The outward shift of the neighbours, maximum shift of a host atom and defect formation energy of point defects in crystals that contain niobium

For 13 point defects in crystals that contain niobium, the outward shift of the neighbours, maximum shift of a host atom and defect formation energy come from calculations with PBEsol in VASP 6.6.1. The table collects them.

| crystal | crystal structure | defect | mean outward shift of neighbours (Å) | max. shift of a host atom (Å) | defect formation energy (eV) |
|---|---|---|---|---|---|
| Hf2TaNbN4 | P3m1 | Hf vacancy (site 2 of 2), cell of 31 atoms | 0.1 | 0.064 | 2.979 |
| TiTaNbC3 | Pm | Ti vacancy (site 2 of 2), cell of 23 atoms | 0.1 | 0.070 | 6.504 |
| TiNbPb2O6 | P4/mmm | O vacancy (next to 2 Nb), cell of 29 atoms | 0.1 | 0.182 | 5.280 |
| Nb3Sb | Pm-3n | Sb-on-Nb antisite, cell of 32 atoms | 0.0 | 0.118 | 1.639 |
| Ta5NbC3N3 | Imm2 | C-on-N antisite (next to 5 Ta), cell of 36 atoms | 0.0 | 0.063 | 2.614 |
| Nb3MoCN2 | I4mm | Nb vacancy (5-fold site), cell of 34 atoms | 0.0 | 0.104 | 2.908 |
| Nb12Al3In | Pmmm | Al vacancy (site 2 of 2), cell of 31 atoms | 0.0 | 0.045 | 4.021 |
| NbIrRu2 | P4/mmm | Ru vacancy, cell of 31 atoms | 0.0 | 0.028 | 2.699 |
| Ti2NbAl5 | Pmm2 | Ti vacancy (next to 10 Al and 2 Ti), cell of 31 atoms | 0.0 | 0.095 | 2.016 |
| TiNbMoSi6 | P2 | Ti-on-Nb antisite, cell of 36 atoms | 0.0 | 0.034 | −0.143 |
| TiNbCN | R3m | Ti-on-Nb antisite, cell of 28 atoms | 0.0 | 0.035 | −0.994 |
| NbCo2 | cubic Laves | Co vacancy, cell of 23 atoms | −0.1 | 0.058 | 2.281 |
| NaLiNb2O6 | R3 | Li-on-Na antisite, cell of 40 atoms | −0.1 | 0.134 | −0.282 |

In general, a larger outward shift of the neighbours goes with a higher defect formation energy. The Ti-on-Nb antisite in TiNbCN and the Co vacancy in NbCo2 break the tendency. With 0.0 Å, the Ti-on-Nb antisite in TiNbCN has a larger outward shift of the neighbours than the Co vacancy in NbCo2, which has −0.1 Å. Yet the defect formation energy of the Ti-on-Nb antisite in TiNbCN, −0.994 eV, is lower than that of the Co vacancy in NbCo2, 2.281 eV.

Each defect is neutral. Its energy is given for atoms exchanged with the pure elements.